Table: band gap, mean nearest-neighbour distance and density for crystals of space group R-3c that contain aluminium

The table lists band gap, mean nearest-neighbour distance and density for 10 crystals of space group R-3c that contain aluminium, calculated with PBE in CP2K 2026.2.

| crystal | band gap (eV) | mean nearest-neighbour distance (Å) | density (g/cm³) |
|---|---|---|---|
| LaAlO3 | 3.96 | 2.040 | 6.338 |
| Al5Cu | 0.00 | 2.800 | 3.487 |
| YAlO3 | 5.07 | 1.975 | 5.259 |
| Al5Mo | 0.00 | 2.729 | 4.117 |
| Al | 0.00 | 2.800 | 2.647 |
| YAlSe3 | 0.69 | 2.603 | 5.043 |
| YAlS3 | 1.42 | 2.457 | 3.582 |
| LuAlO3 | 5.01 | 1.962 | 8.174 |
| AlBO3 | 5.80 | 1.503 | 3.480 |
| Al5Ni | 0.00 | 2.714 | 3.562 |

Averaged over the 4 crystals that contain oxygen, the band gap is 4.96 eV. The others average 0.35 eV. As a rule, where the band gap is larger, the mean nearest-neighbour distance is smaller. Not every pair follows the rule. The band gap of YAlO3 is larger than that of LuAlO3, 5.07 eV against 5.01 eV, yet its mean nearest-neighbour distance, 1.975 Å, is larger than that of LuAlO3, 1.962 Å.

Volumes from PBE tend to run slightly above measured values. Densities therefore come out slightly low.